For 7 crystals that contain zinc, Debye temperature, maximum zone-centre phonon frequency without LO shift and mean nearest-neighbour distance were computed with rigid-ion Morse, using LAMMPS, and are collected below. The mean atomic mass is not a calculated result but follows directly from the formula.

```
crystal      structure  elastic Debye temperature (K)  max. phonon at Γ, no LO shift (cm⁻¹)  mean nearest-neighbour distance (Å)  mean atomic mass (u)
MgZnSiO4    I2_12_12_1                         474.60                                901.18                                 1.71                    26
Mg5Zn2O7          R-3m                         745.00                                718.47                                 2.11                    26
MgZn4O5         P6_3mc                         396.82                                694.89                                 1.97                    37
MgZnSn4O10        Amm2                         493.67                                833.76                                 1.99                    45
Mg3ZnO4           R-3m                         754.44                                716.87                                 2.11                    25
Mg2Zn3O5            Cm                         406.82                                656.04                                 1.97                    32
Mg3ZnO4          Pm-3m                         753.97                                654.41                                 2.11                    25
```

Crystals with a higher Debye temperature tend to have a larger mean nearest-neighbour distance as well, though not in every case. Not every pair follows the tendency. The Debye temperature of MgZnSiO4 is higher than that of MgZn4O5 (474.60 K versus 396.82 K), while its mean nearest-neighbour distance of 1.71 Å is smaller than the 1.97 Å of MgZn4O5. Of all entries, Mg3ZnO4 (R-3m) comes out with the highest Debye temperature (754.44 K) and MgZn4O5 with the lowest Debye temperature (396.82 K).